Defect formation energy and density of states near the Fermi level of point defects in crystals that contain boron

For 19 point defects in crystals that contain boron we have calculated the defect formation energy and density of states near the Fermi level with r2SCAN, using VASP, and the results are collected in the following table.

| crystal | crystal structure | defect | defect formation energy (eV) | DOS within 0.4 eV of the Fermi level (states/eV per atom) |
|---|---|---|---|---|
| GaB6As | C2 | B vacancy (site 11 of 12), cell of 31 atoms | 1.77 | 0.11 |
| LuYB4C4 | P4/m | C vacancy, cell of 39 atoms | 3.57 | 0.17 |
| InBP2 | R3m | H interstitial, cell of 29 atoms | −0.08 | 0.18 |
| TiB2 | P6/mmm | N interstitial, cell of 25 atoms | 4.79 | 0.19 |
| MgHfB4 | Pmmm | B vacancy (site 1 of 2), cell of 23 atoms | 2.90 | 0.22 |
| AlMoB | Cmcm | B vacancy, cell of 29 atoms | 1.21 | 0.22 |
| OsB2 | Pmmn | Os vacancy, cell of 23 atoms | 2.58 | 0.22 |
| RuB2 | Pmmn | H interstitial, cell of 25 atoms | 1.66 | 0.27 |
| WB | I4_1/amd | W vacancy, cell of 31 atoms | 1.33 | 0.31 |
| RhB | NiAs type | Rh-on-B antisite, cell of 32 atoms | 5.14 | 0.31 |
| ThTiB4 | Cmmm | Ti vacancy, cell of 23 atoms | 4.01 | 0.31 |
| ThRu2B2 | Fddd | Th vacancy, cell of 29 atoms | 4.24 | 0.34 |
| LaLuRh6B4 | P6/mmm | Lu-on-Rh antisite, cell of 36 atoms | 1.64 | 0.35 |
| LaIr3B2 | P6/mmm | La vacancy, cell of 35 atoms | 3.08 | 0.36 |
| Nb6BC3 | Amm2 | C vacancy (next to 1 B), cell of 29 atoms | 1.17 | 0.38 |
| TiNbB2 | Amm2 | Nb vacancy, cell of 27 atoms | 5.18 | 0.43 |
| TiB | Pnma | H interstitial, cell of 33 atoms | −0.33 | 0.45 |
| ThRu3B2 | P6/mmm | Ru vacancy, cell of 35 atoms | 2.36 | 0.60 |
| CrB | Cmcm | H interstitial, cell of 25 atoms | 1.20 | 0.61 |

Of all the crystals in the table, the H interstitial in CrB has the highest density of states near the Fermi level, 0.61 states/eV per atom, and the B vacancy in GaB6As the lowest, 0.11 states/eV per atom. Between the density of states near the Fermi level and the defect formation energy no clear relation can be seen in this table.